## Table of band gaps for crystals that contain gallium

Here we compare 13 crystals that contain gallium. We calculate their band gaps with PBEsol, using GPAW 26.7.0. The calculations start from crystal structures that PBE has already relaxed. The formula gives the mean atomic mass directly, independent of the calculations.

```
crystal            mean atomic mass (u)  band gap (eV)
Ti2AlGa (P4/mmm)                  48.11          0.000
Ga3Sb2P (Imm2)                    80.61          0.000
V2GaP (P6_3/mmc)                  50.65          0.000
AlGa5Bi6 (Cm)                    135.79          0.000
GaInSbP (Pm)                      84.32          0.000
Al3Ga2 (C2/m)                     44.08          0.000
Al3Ga2Sb5 (Cm)                    82.92          0.560
AlGaCu2O4 (P-3m1)                 35.97          1.143
Al5GaP6 (P31m)                    32.54          1.607
Y2GaInO6 (P-6m2)                  45.83          2.095
AlGa2N3 (Imm2)                    34.74          2.318
AlGa2N3 (R3)                      34.74          2.449
Al5GaN6 (P31m)                    24.06          3.575
```

On average, the band gap is 2.781 eV for the 3 crystals that contain nitrogen and 0.540 eV for the others. Crystals with a higher mean atomic mass mostly have a smaller band gap. Compare Al3Ga2Sb5 and Al3Ga2. The mean atomic mass of Al3Ga2Sb5 is higher, 82.92 u against 44.08 u, but its band gap is larger: 0.560 eV against 0.000 eV.